## Ionisation energy and band gap across films with (110) faces

Let's look at 11 films with (110) faces. We use Quantum ESPRESSO with LDA to calculate their ionisation energy and band gap, and the table sums them up. The structures we start from come out of an earlier relaxation with PBEsol, not with the method used here.

```
crystal       crystal structure                    film  ionisation energy (eV)  band gap (eV)
NaSi2N3(110)             Cmc2_1                   9.5 Å                    4.78          3.117
Si(110)                 diamond         7.7 Å, H-capped                    4.88          1.112
InAs(110)                     –  9 Å, As at the surface                    5.07          0.737
InP(110)            zinc blende                   4.2 Å                    5.54          1.624
LiI(110)              rock salt                   6.3 Å                    5.66          3.091
CuCl(110)           zinc blende                  11.2 Å                    5.70          1.475
ZnSe(110)           zinc blende                  15.9 Å                    5.84          1.462
In2Se3(110)                Imm2                  11.6 Å                    6.07          1.066
BN(110)                       –   8 Å, B at the surface                    6.90          2.335
SiO2(110)                     –  12 Å, O at the surface                    8.27          3.892
SiGeO4(110)              I4_1md                   8.6 Å                    8.73          2.945
```

Of all these crystals, NaSi2N3(110) shows the lowest ionisation energy at 4.78 eV, while SiGeO4(110) reaches 8.73 eV, the highest ionisation energy here. We find no clear link between ionisation energy and band gap across this table. Compare LiI(110) and CuCl(110). Their ionisation energy is nearly equal (5.66 eV and 5.70 eV), while their band gap is clearly apart (3.091 eV and 1.475 eV).